Films with (100) faces that contain tin, with ionisation energy and band gap

Each of the 8 films with (100) faces that contain tin in this table has its ionisation energy and band gap given, calculated with HSE06 in VASP 6.6.1. Structure relaxation was done separately, with r2SCAN.

```json
[
  {"crystal": "SnPbTeS(100)", "crystal structure": "Pmmn", "film": "8.7 Å", "ionisation energy (eV)": 4.5, "band gap (eV)": 0.978},
  {"crystal": "SnPb2Te2Se(100)", "crystal structure": "Imm2", "film": "8.9 Å", "ionisation energy (eV)": 4.7, "band gap (eV)": 1.027},
  {"crystal": "Sn3TeSe2(100)", "crystal structure": "Immm", "film": "4.4 Å", "ionisation energy (eV)": 4.8, "band gap (eV)": 1.314},
  {"crystal": "SnPb2Se3(100)", "crystal structure": "Immm", "film": "8.5 Å", "ionisation energy (eV)": 4.8, "band gap (eV)": 1.465},
  {"crystal": "SiSn(100)", "crystal structure": "Imm2", "film": "8.4 Å, H-capped", "ionisation energy (eV)": 4.9, "band gap (eV)": 1.738},
  {"crystal": "SnPbTeSe(100)", "crystal structure": "P4/nmm", "film": "4.4 Å", "ionisation energy (eV)": 4.9, "band gap (eV)": 1.615},
  {"crystal": "Sn4PbTe4Se(100)", "crystal structure": "I4/mmm", "film": "4.4 Å", "ionisation energy (eV)": 5.0, "band gap (eV)": 1.518},
  {"crystal": "Si2Ge3Sn(100)", "crystal structure": "Pmn2_1", "film": "4.0 Å, H-capped", "ionisation energy (eV)": 5.4, "band gap (eV)": 2.801}
]
```

Crystals with a higher ionisation energy mostly have a larger band gap too. Compare Sn4PbTe4Se(100) and SiSn(100). The ionisation energy of Sn4PbTe4Se(100) is higher, 5.0 eV against 4.9 eV, but its band gap is smaller: 1.518 eV against 1.738 eV. The band gap ranges from 0.978 eV for SnPbTeS(100) up to 2.801 eV for Si2Ge3Sn(100).